Calculated band gap, formation energy and mean nearest-neighbour distance for crystals that contain sulfur

Calculations with r2SCAN in VASP gave the band gap, formation energy and mean nearest-neighbour distance of 7 crystals that contain sulfur, which are collected in the table.

| crystal | structure | band gap (eV) | formation energy (eV/atom) | mean nearest-neighbour distance (Å) |
|---|---|---|---|---|
| CsLuSeS | P2/m | 2.211 | -2.010 | 2.9487 |
| CaMg2S3 | P-3m1 | 3.268 | -1.912 | 2.6541 |
| TiS2 | Pbcn | 0.508 | -1.409 | 2.3383 |
| Mg4Te2SeS | P-42m | 2.301 | -1.271 | 2.5798 |
| Zn2SeS | Pmn2_1 | 2.196 | -0.905 | 2.3628 |
| Ga2CuAsS2 | I-4m2 | 0.395 | -0.594 | 2.3335 |
| InCuTeS | Cc | 0.456 | -0.484 | 2.4295 |

- The largest mean nearest-neighbour distance in the table is that of CsLuSeS, at 2.9487 Å, and the smallest is that of Ga2CuAsS2, at 2.3335 Å.
- The data show that a larger mean nearest-neighbour distance is usually found alongside a larger band gap.
- One departure from this concerns CaMg2S3 and CsLuSeS. Although the band gap of CaMg2S3 is larger, at 3.268 eV against 2.211 eV, its mean nearest-neighbour distance is smaller, at 2.6541 Å against 2.9487 Å.